Computed surface energy, ionisation energy, mean nearest-neighbour distance and band gap of films that contain lithium

The following surface energy, ionisation energy, mean nearest-neighbour distance and band gap of 13 films that contain lithium were calculated with the unnamed code at the PBE level.

| crystal | crystal structure | film | surface energy (J/m²) | ionisation energy (eV) | mean nearest-neighbour distance (Å) | band gap (eV) |
|---|---|---|---|---|---|---|
| LiGaTe2(11-20) | R3m | 15.4 Å | 0.1 | 5.10 | 2.6035 | 0.437 |
| LiZnP(110) | half-Heusler | 6.1 Å | 0.6 | 4.28 | 2.4365 | 0.813 |
| CaLiAs(10-10) | P-62m | 12.4 Å | 0.9 | 2.96 | 2.7800 | 0.830 |
| Li4CdP2(11-20) | R-3m | 10.9 Å | 0.5 | 4.26 | 2.4488 | 0.874 |
| LiInSe2(010) | Pna2_1 | 17.1 Å | 0.3 | 6.02 | 2.5611 | 1.728 |
| SrLiSbS3(001) | P2_1/c | 12.1 Å | 0.3 | 5.01 | 2.5353 | 1.840 |
| LiLaTiO4(100) | P4/nmm | 5.6 Å | 0.9 | 4.57 | 2.0004 | 1.883 |
| Li2Se(111) | antifluorite | 17.4 Å | 0.3 | 4.59 | 2.5776 | 3.173 |
| LiNbO3(10-11) | R-3 | 4.3 Å | 0.7 | 7.09 | 1.8637 | 3.221 |
| LiSiNO(100) | Pca2_1 | 7.9 Å | 1.5 | 5.99 | 1.6958 | 3.501 |
| Li2S(110) | antifluorite | 8.1 Å | 0.5 | 5.40 | 2.4035 | 3.599 |
| Li2GeO3(100) | Cmc2_1 | 9.7 Å | 0.5 | 6.23 | 1.8091 | 3.658 |
| LiTaO3(11-20) | R3c | 5.2 Å | 0.9 | 6.31 | 1.8695 | 3.897 |

The band gaps span 0.437 eV (LiGaTe2(11-20)) to 3.897 eV (LiTaO3(11-20)). As a rule, though not strictly, the mean nearest-neighbour distance falls as the band gap rises in this table.

The tendency does not hold for Li2Se(111) and LiZnP(110). With a larger band gap (3.173 eV against 0.813 eV), Li2Se(111) still has a larger mean nearest-neighbour distance (2.5776 Å against 2.4365 Å). A close band gap, 3.599 eV against 3.658 eV, does not give Li2S(110) and Li2GeO3(100) a close mean nearest-neighbour distance, which is 2.4035 Å against 1.8091 Å. For the 5 crystals that contain oxygen, the mean band gap comes to 3.232 eV, while the other crystals give 1.662 eV.